Density of states near the Fermi level and maximum atomic spin moment of crystals of three elements

The table lists the density of states near the Fermi level and maximum atomic spin moment of 8 crystals of three elements, calculated with LDA in CP2K. Before these calculations, the structures had been relaxed with a different method, PBEsol.

\begin{tabular}{lrrr}
\hline
crystal & structure & DOS within 0.2 eV of the Fermi level (states/eV per atom) & max. spin moment of an atom (μB) \\
\hline
KCrAs & P4/nmm & 0.831 & 2.2 \\
MnFeNi6 & P4/mmm & 0.714 & 3.4 \\
LaFeO3 & cubic perovskite & 0.431 & 2.7 \\
MnCu3N & P4/mmm & 0.396 & 3.2 \\
Co2CuAg3 & P2/m & 0.902 & 1.8 \\
GaFe2Co3 & P4/mmm & 0.449 & 2.9 \\
MgFe2O3 & I4/mmm & 0.329 & 3.7 \\
VMnAs & P4/nmm & 1.075 & 0.0 \\
\hline
\end{tabular}

The maximum atomic spin moment ranges from 0.0 μB for VMnAs to 3.7 μB for MgFe2O3. Sorted by maximum atomic spin moment, the crystals fall roughly into the reverse order by density of states near the Fermi level. A larger maximum atomic spin moment usually comes with a lower density of states near the Fermi level. Compare MnFeNi6 (maximum atomic spin moment 3.4 μB, density of states near the Fermi level 0.714 states/eV per atom) with LaFeO3 (maximum atomic spin moment 2.7 μB, density of states near the Fermi level 0.431 states/eV per atom). The maximum atomic spin moment is larger for MnFeNi6, but the density of states near the Fermi level is higher, contrary to the tendency.